# Results for crystals of space group Pm-3n, lattice parameter a and formation energy

The table lists the lattice parameter a and formation energy of 14 crystals of space group Pm-3n. All values were calculated with r2SCAN in the unnamed code.

\begin{tabular}{lrr}
\hline
crystal & a (Å) & formation energy (eV/atom) \\
\hline
Tl3Au & 5.995 & 0.060 \\
GaMo3 & 4.939 & -0.189 \\
ZnPd3O4 & 5.688 & -0.689 \\
Nb3Bi & 5.354 & -0.049 \\
Ti3Pd & 5.041 & -0.349 \\
Ta3Sn & 5.293 & -0.080 \\
Cr3Ga & 4.554 & 0.145 \\
Nb3Os & 5.147 & -0.312 \\
Mo3Ge & 4.935 & -0.158 \\
OsRe3 & 4.904 & 0.198 \\
Mo3Si & 4.885 & -0.331 \\
Mo3Sn & 5.094 & 0.051 \\
ZnNi3O4 & 5.288 & -1.100 \\
Ti3Cu & 4.972 & -0.060 \\
\hline
\end{tabular}

In this table, no clear relation is seen between lattice parameter a and formation energy. Consider Mo3Si -0.331 eV/atom, Mo3Ge -0.158 eV/atom, Mo3Sn 0.051 eV/atom. One element is replaced by the next one down its group. The formation energy rises every time. Of all entries, the formation energy of OsRe3 is highest (0.198 eV/atom). That of ZnNi3O4 is lowest (-1.100 eV/atom).